**Table: volume per atom and density for crystals of space group Pm-3m**

Below are 13 crystals of space group Pm-3m with their volume per atom and density, as calculated in VASP 6.6.1 with PBE. Keep in mind that the mean atomic mass is worked out from the formula alone.

| crystal | mean atomic mass (u) | volume per atom (Å³) | density (g/cm³) |
|---|---|---|---|
| HgS6 | 56 | 35.9 | 2.6 |
| CaS4 | 34 | 20.0 | 2.8 |
| F | 19 | 10.4 | 3.0 |
| Mg5Co3 | 37 | 18.7 | 3.3 |
| O | 16 | 8.0 | 3.3 |
| Na3ZrHf | 68 | 31.0 | 3.6 |
| Cs3HS | 86 | 36.9 | 3.9 |
| Ga2O3 | 37 | 11.2 | 5.6 |
| In3B2H3 | 46 | 13.7 | 5.6 |
| Zr3PdSe4 | 87 | 21.4 | 6.7 |
| YZn3Hg | 97 | 23.7 | 6.8 |
| Sb3C5 | 53 | 12.8 | 6.9 |
| Ta4Cu | 157 | 19.7 | 13.3 |

On the whole, the mean atomic mass and the volume per atom go up together: a higher mean atomic mass tends to come with a larger volume per atom. Ta4Cu and HgS6 go the other way. Although the mean atomic mass of Ta4Cu (157 u) is higher than that of HgS6 (56 u), the volume per atom of Ta4Cu (19.7 Å³) is smaller than that of HgS6 (35.9 Å³).